The energy above the bulk, ionisation energy, minimum direct gap and electron affinity of 7 sheets that contain oxygen were calculated with PBE+D3 in CP2K, and the results are collected in the following table.

| crystal | form | energy above the bulk (J/m²) | ionisation energy (eV) | minimum direct gap (eV) | electron affinity (eV) |
|---|---|---|---|---|---|
| ZnSn2O3 | 2 layers | 0.2 | 4.23 | 1.292 | 3.0 |
| SnO | 2 layers | 0.4 | 4.54 | 2.246 | 3.4 |
| PbO | 2 layers | 0.3 | 4.63 | 2.508 | 2.4 |
| Bi2S2O | 2 layers | 0.7 | 5.19 | 0.738 | 4.5 |
| AlHO2 | 3 layers | 1.2 | 5.81 | 4.910 | 0.9 |
| Ge2CO2 | 2 layers | 0.4 | 7.60 | 1.555 | 6.0 |
| AlClO | 3 layers | 0.2 | 7.85 | 6.003 | 2.2 |

Energy above the bulk and ionisation energy do not appear to be related in any clear way here.